This table gives computed maximum gap near the Fermi level, change in volume per atom and distance to the site's neighbours for 10 mercury-doped crystals. The calculations used LDA as implemented in CP2K 2026.2.

```
crystal   crystal structure                      defect  max. gap near the Fermi level (eV)  change in volume (%)  mean distance to neighbours (Å)
GaAlP2                P-4m2  Hg-doped, cell of 32 atoms                               1.392                 1.105                            2.479
GaAgTe2               I-42d  Hg-doped, cell of 32 atoms                               0.210                 0.890                            2.772
Al3GaP4               P-43m  Hg-doped, cell of 32 atoms                               1.456                 1.112                            2.488
GaSe                    R3m  Hg-doped, cell of 28 atoms                               0.377                −0.212                            2.612
AlAgTe2               I-42d  Hg-doped, cell of 32 atoms                               1.045                 0.985                            2.775
AlGaInP3               P3m1  Hg-doped, cell of 36 atoms                               0.798                 0.821                            2.496
ZnTe                 P6_422  Hg-doped, cell of 24 atoms                               0.374                 1.744                            2.801
Al2CdSe4           I4_1/amd  Hg-doped, cell of 28 atoms                               1.091                 0.154                            2.592
ZnIn2Se4                I-4  Hg-doped, cell of 35 atoms                               0.759                −0.627                            2.625
AlInP2                  R3m  Hg-doped, cell of 28 atoms                               1.069                −0.460                            2.485
```

Among these crystals, the maximum gap near the Fermi level is largest for Hg-doped Al3GaP4 (1.456 eV). It is smallest for Hg-doped GaAgTe2 (0.210 eV). We observe an inverse trend between the distance to the site's neighbours and the maximum gap near the Fermi level. Exceptions may occur.

Hg-doped AlAgTe2 and Hg-doped GaSe form an exception. Hg-doped AlAgTe2 leads in distance to the site's neighbours, with 2.775 Å against 2.612 Å. Its maximum gap near the Fermi level is larger nonetheless, with 1.045 eV against 0.377 eV. A similar distance to the site's neighbours does not imply a similar maximum gap near the Fermi level here. Hg-doped Al3GaP4 and Hg-doped AlGaInP3 have distances to the site's neighbours of 2.488 Å and 2.496 Å but maximum gaps near the Fermi level of 1.456 eV and 0.798 eV. For the 6 crystals that contain aluminium, the maximum gap near the Fermi level averages 1.142 eV. For the others, it averages 0.430 eV.